The formation energy and lattice parameter a in this table belong to 11 crystals with the cubic perovskite structure and result from calculations with LDA in GPAW.

| crystal | formation energy (eV/atom) | a (Å) |
|---|---|---|
| SrSiO3 | -3.18 | 3.63 |
| TiClF3 | -2.63 | 3.90 |
| SrGeO3 | -2.61 | 3.78 |
| BaSnO3 | -2.58 | 4.08 |
| SrSnO3 | -2.57 | 4.01 |
| RbCuF3 | -2.26 | 3.99 |
| SrPbO3 | -1.94 | 4.18 |
| SnPbO3 | -1.68 | 4.02 |
| NaPbI3 | -0.94 | 6.11 |
| CaPdH3 | -0.71 | 3.64 |
| CaCuH3 | -0.49 | 3.53 |

Of all entries, CaCuH3 shows the highest formation energy (-0.49 eV/atom) and SrSiO3 the lowest (-3.18 eV/atom). If you sort by lattice parameter a, the formation energies come out with no clear pattern. The series SrSiO3 -3.18 eV/atom, SrGeO3 -2.61 eV/atom, SrSnO3 -2.57 eV/atom, SrPbO3 -1.94 eV/atom replaces one element by the next one down its group. The formation energy grows at each step.